This table covers 11 crystals of four elements. The transverse speed of sound, formation energy and longitudinal speed of sound shown for each were calculated with PET-MAD-S 1.6, with UPET as the code.

| crystal | structure | transverse speed of sound (km/s) | formation energy (eV/atom) | longitudinal speed of sound (km/s) |
|---|---|---|---|---|
| Al2Ga2InN5 | Imm2 | 4.4 | -0.9100 | 7.740 |
| Al3AsPN | Imm2 | 4.3 | -0.6912 | 7.482 |
| YAlIn2N4 | Cm | 3.0 | -0.8066 | 6.043 |
| MgCd2C3N6 | C2/m | 2.8 | -0.3185 | 5.767 |
| Al2In4As5N | Cm | 2.4 | -0.3927 | 4.524 |
| Ga6SbPSe4 | C2/m | 2.1 | -0.2906 | 3.941 |
| Sc2Sb2Te5Se | Pm | 1.8 | -0.8605 | 3.081 |
| SiSn3Se7S | P1 | 1.5 | -0.4300 | 2.656 |
| ZnHg3Te2Se2 | Pm | 1.4 | -0.3179 | 2.942 |
| CdHg3Te3S | Pmm2 | 1.3 | -0.2907 | 2.866 |
| In5Ag4AuSn2 | Cm | 1.2 | 0.0029 | 2.807 |

Looking at the longitudinal speed of sound, Al2Ga2InN5 comes out on top with 7.740 km/s, and SiSn3Se7S comes last with 2.656 km/s. The transverse speed of sound and the longitudinal speed of sound mostly move together here. A crystal with a higher transverse speed of sound usually also has a higher longitudinal speed of sound.

For SiSn3Se7S against CdHg3Te3S it works the other way: the higher transverse speed of sound belongs to SiSn3Se7S (1.5 km/s against 1.3 km/s), but the longitudinal speed of sound of SiSn3Se7S is lower (2.656 km/s against 2.866 km/s). The mean longitudinal speed of sound is 6.311 km/s for the group of 5 crystals that contain nitrogen, against 3.049 km/s outside that group.